This table lists Poisson's ratio, isotopically pure lattice thermal conductivity at 300 K, elastic constant C44 and elastic constant C33 for 7 crystals that contain lanthanum, all calculated with PET-OMat-S in UPET.

```
crystal,structure,Poisson's ratio,"lattice thermal conductivity at 300 K, single isotopes (W/(m K))",C44 (GPa),C33 (GPa)
NaLi2LaP2,P-3m1,0.18,2.1,44.85,74
NaLi2LaSb2,P-3m1,0.19,2.8,31.73,64
NaLi2LaBi2,P-3m1,0.19,2.2,27.58,54
LaAlO3,R-3c,0.24,6.9,107.68,373
La2O3,P-3m1,0.36,2.8,54.99,125
LaScO3,P-6m2,0.36,7.9,18.50,317
LaLuO3,P-6m2,0.36,8.7,19.17,313
```

There's a general trend here: the higher the Poisson's ratio, the higher the isotopically pure lattice thermal conductivity at 300 K, more or less. La2O3 and LaAlO3 don't follow the trend. The Poisson's ratio of La2O3 is 0.36, that of LaAlO3 0.24, yet La2O3 has the lower isotopically pure lattice thermal conductivity at 300 K: 2.8 W/(m K) against 6.9 W/(m K). The calculations say nothing about whether each of these crystals can be made, and some of them exist only on paper.